### Point defects in crystals that contain oxygen: maximum atomic spin moment and maximum gap near the Fermi level

For 10 point defects in crystals that contain oxygen we calculated the maximum atomic spin moment and maximum gap near the Fermi level with r2SCAN, using VASP 6.6.1, and collected the results in the table below. The atomic positions and cell shapes were taken from a prior relaxation with PBE.

| crystal | crystal structure | defect | max. spin moment of an atom (μB) | max. gap near the Fermi level (eV) |
|---|---|---|---|---|
| Si2GeO6 | C2 | 25% Al | 0.232 | 4.6 |
| MgO | rock salt | Fe-doped, cell of 54 atoms | 3.609 | 2.3 |
| MgCu2O4 | I4_1/a | Mg vacancy, cell of 27 atoms | 0.288 | 0.4 |
| HfO2 | Pbca | Hf vacancy, cell of 23 atoms | 0.618 | 3.5 |
| LiCdPO4 | C2 | Tl-doped, +1.6% biaxial strain in the (110) plane, cell of 35 atoms | 0.308 | 2.1 |
| SiGeO4 | I-4 | Ga-doped, cell of 30 atoms | 0.192 | 4.7 |
| SiO2 | P4_2/mnm | Si vacancy, cell of 23 atoms | 0.504 | 5.8 |
| ZnGa2O4 | spinel | 12.5% N | 0.455 | 2.0 |
| TiO2 | P2_1/c | 25% Nb | 0.293 | 2.5 |
| YTaO4 | P2/c | H interstitial, cell of 25 atoms | 0.483 | 3.8 |

Sorting by maximum gap near the Fermi level does not put the crystals in any recognisable order of maximum atomic spin moment. The largest maximum atomic spin moment here is that of Fe-doped MgO, 3.609 μB, and the smallest is that of Ga-doped SiGeO4, 0.192 μB.